The table below gives the minimum optical phonon frequency, transverse speed of sound and volume per atom for 17 crystals of space group P4/nmm. All numbers come from PET-MAD-S 1.6 calculations run in UPET 0.3.1.

\begin{tabular}{lrrr}
\hline
crystal & min. optical phonon at Γ (cm⁻¹) & transverse speed of sound (km/s) & volume per atom (Å³) \\
\hline
TiNbN2 & 104.2 & 4.2 & 10.183 \\
HfTiN2 & 94.3 & 3.8 & 10.747 \\
RuWN & 77.5 & 2.9 & 11.482 \\
ScInN2 & 118.2 & 4.3 & 11.943 \\
CaPdBN & 114.7 & 3.5 & 13.426 \\
ZrWN & 58.9 & 2.5 & 14.161 \\
SrCdF4 & 50.0 & 2.2 & 14.487 \\
MgCuP & 112.9 & 3.3 & 14.878 \\
RuSiGe & 102.6 & 3.1 & 15.126 \\
TiRuGe & 145.9 & 3.2 & 16.146 \\
ThCu2Si2 & 34.8 & 2.3 & 16.477 \\
ThCu2Ge2 & 25.6 & 2.0 & 17.480 \\
CaCuAs & 70.2 & 2.7 & 19.407 \\
CaCdBiF & 55.3 & 1.7 & 22.749 \\
BaScGeF & 50.9 & 2.3 & 25.621 \\
SrAgSeBr & 24.6 & 1.5 & 26.203 \\
BaCuTe2 & 32.3 & 1.4 & 30.806 \\
\hline
\end{tabular}

Crystals with a higher minimum optical phonon frequency tend to have a higher transverse speed of sound as well. This is a general trend and not a strict rule. Comparing TiRuGe and TiNbN2 shows an exception. The minimum optical phonon frequency is higher for TiRuGe (145.9 cm⁻¹) than for TiNbN2 (104.2 cm⁻¹). The transverse speed of sound, however, is lower for TiRuGe (3.2 km/s) than for TiNbN2 (4.2 km/s).

Likewise, CaCdBiF and ThCu2Si2 go against the tendency. The minimum optical phonon frequency is higher for CaCdBiF (55.3 cm⁻¹) than for ThCu2Si2 (34.8 cm⁻¹). The transverse speed of sound of CaCdBiF (1.7 km/s) is nevertheless lower than that of ThCu2Si2 (2.3 km/s). Of all crystals in the table, ScInN2 has the highest transverse speed of sound, at 4.3 km/s. BaCuTe2 has the lowest transverse speed of sound, at 1.4 km/s.